Table of mean nearest-neighbour distance and formation energy for crystals of space group R-3 that contain molybdenum

This table gives calculated values of the mean nearest-neighbour distance and formation energy for 10 crystals of space group R-3 that contain molybdenum. All values come from r2SCAN calculations run in VASP.

```
crystal     mean nearest-neighbour distance (Å)  formation energy (eV/atom)
Li6MoO6                                  1.9070                      -2.190
Li2MoGeO6                                1.9044                      -2.116
Mn3MoO6                                  1.9709                      -2.067
TlMo6S8                                  2.4462                      -0.779
TlMo6Se8                                 2.5776                      -0.604
Li2MoGeS6                                2.3934                      -0.554
Li2MoGeSe6                               2.5323                      -0.439
TlMo6Te8                                 2.7574                      -0.298
NbAl10Mo                                 2.7095                      -0.273
Al10CuMo                                 2.7207                      -0.057
```

The highest formation energy in the table belongs to Al10CuMo and the lowest formation energy to Li6MoO6. In most cases, the crystals whose mean nearest-neighbour distance is larger are also those whose formation energy is higher. One exception is Li6MoO6, whose mean nearest-neighbour distance of 1.9070 Å is larger than the 1.9044 Å of Li2MoGeO6, whilst its formation energy, -2.190 eV/atom, is lower than -2.116 eV/atom. Among the crystals in the table, 3 contain oxygen. Their mean formation energy is -2.124 eV/atom, compared with -0.429 eV/atom for all others. Look at the series TlMo6S8 -0.779 eV/atom, TlMo6Se8 -0.604 eV/atom, TlMo6Te8 -0.298 eV/atom. One element goes down its group from left to right, and the formation energy increases every time.